The table lists the surface energy, electron affinity and band gap of 7 films that contain carbon, calculated with HSE06 in the unnamed plane-wave code.

| crystal | crystal structure | film | surface energy (J/m²) | electron affinity (eV) | band gap (eV) |
|---|---|---|---|---|---|
| MgCN2(11-20) | P6_3/mmc | 8.1 Å | 0.7 | 1.64 | 4.283 |
| Mg2C(111) | antifluorite | 15.7 Å | 1.0 | 1.80 | 1.454 |
| CdCN2(11-20) | R-3m | 12.3 Å | 0.4 | 2.24 | 3.327 |
| ZnCN2(110) | I-42d | 12.4 Å | 0.3 | 2.42 | 4.497 |
| Hf2CN4(11-20) | P-3m1 | 8.8 Å | 1.4 | 2.63 | 2.943 |
| HC2N3(110) | Cmc2_1 | 11.6 Å | 0.4 | 2.96 | 4.470 |
| SrB2C2(100) | I4/mcm | 10.8 Å | 2.0 | 3.01 | 1.803 |

- With 4.497 eV, ZnCN2(110) has the largest band gap of all, while the band gap of Mg2C(111), 1.454 eV, is the smallest in the table.
- On the whole, a larger band gap goes with a lower surface energy.
- The tendency does not hold for MgCN2(11-20) and CdCN2(11-20). Although MgCN2(11-20) has a larger band gap (4.283 eV, compared with 3.327 eV), its surface energy is higher: 0.7 J/m² against 0.4 J/m².